Computed change in volume per atom and distance to the site's neighbours for a set of point defects in crystals that contain mercury

The table below summarises the change in volume per atom and distance to the site's neighbours of 11 point defects in crystals that contain mercury. All values were obtained from PBEsol calculations performed in VASP.

\begin{tabular}{lrrrr}
\hline
crystal & crystal structure & defect & change in volume (\%) & mean distance to neighbours (Å) \\
\hline
Zn3HgTe4 & Amm2 & 25\% Sb & -1.25 & 2.66 \\
ZnHg3Te4 & P-43m & 8.33\% Al & -0.16 & 2.67 \\
Hg8Se3S5 & P3m1 & 20\% As & 0.78 & 2.59 \\
Ag3Hg & Cu3Au type & Sn-doped, cell of 32 atoms & 0.55 & 2.93 \\
Zn3HgTe2S2 & Cm & 12.5\% Br & -0.04 & 2.74 \\
Hg8Te7Se & Pmm2 & 12.5\% Al & -0.40 & 2.70 \\
In2Hg & I4/mmm & 10\% Cd & -1.51 & 3.24 \\
Cd2Hg3Te5 & R3m & 11.1\% Al & -0.28 & 2.67 \\
Cd2HgTe3 & P3m1 & 12.5\% Ga & -0.11 & 2.74 \\
ZnHgS2 & P2 & 16.7\% I & 8.44 & 2.93 \\
MgHgS2 & P3m1 & 25\% Ga & -1.24 & 2.33 \\
\hline
\end{tabular}

The largest distance to the site's neighbours in the table belongs to In2Hg with 10% Cd (3.24 Å), and the smallest to MgHgS2 with 25% Ga (2.33 Å). Within this set, the distance to the site's neighbours shows no evident dependence on the change in volume per atom.